**Distance to the site's neighbours and substitution energy for a set of zinc-doped crystals**

Here we collect calculated values of the distance to the site's neighbours and substitution energy for 14 zinc-doped crystals. Every value comes from PBE calculations run in VASP.

| crystal | crystal structure | defect | mean distance to neighbours (Å) | substitution energy (eV) |
|---|---|---|---|---|
| PtIr3 | Cmmm | Zn-doped, cell of 32 atoms | 2.7335 | -0.6 |
| CuAu2 | P-3m1 | Zn-doped, cell of 27 atoms | 2.8167 | -0.5 |
| NaCuO2 | C2/m | Zn-doped, cell of 24 atoms | 1.9393 | -0.4 |
| Ti2CuS4 | spinel | Zn-doped, cell of 28 atoms | 2.3062 | -0.3 |
| Mg2Cd | Cmcm | Zn-doped, cell of 36 atoms | 3.1031 | 0.3 |
| Ag4Br3Cl | Pm-3m | Zn-doped, cell of 32 atoms | 2.6477 | 0.3 |
| CaPt2 | cubic Laves | Zn-doped, cell of 24 atoms | 2.6568 | 0.3 |
| InAs | zinc blende | Zn-doped, cell of 32 atoms | 2.5104 | 0.5 |
| MgIn3 | Cu3Au type | Zn-doped, cell of 32 atoms | 3.2655 | 0.5 |
| Al2CdTe4 | I-4 | Zn-doped, cell of 35 atoms | 2.6793 | 1.0 |
| Pt4SiGe | C2/m | Zn-doped, cell of 24 atoms | 2.5554 | 1.2 |
| InN | wurtzite | Zn-doped, cell of 36 atoms | 2.0880 | 1.3 |
| Al3Rh | P4/mmm | Zn-doped, cell of 32 atoms | 2.7089 | 1.8 |
| AlGaIn2N4 | I-4 | Zn-doped, cell of 32 atoms | 2.0495 | 2.4 |

In this table there is no clear relation between the substitution energy and the distance to the site's neighbours. The highest substitution energy in the table belongs to Zn-doped AlGaIn2N4, at 2.4 eV, and the lowest to Zn-doped PtIr3, at -0.6 eV. Averaged over the 3 crystals that contain aluminium, the substitution energy is 1.7 eV. For the remaining crystals it is 0.2 eV.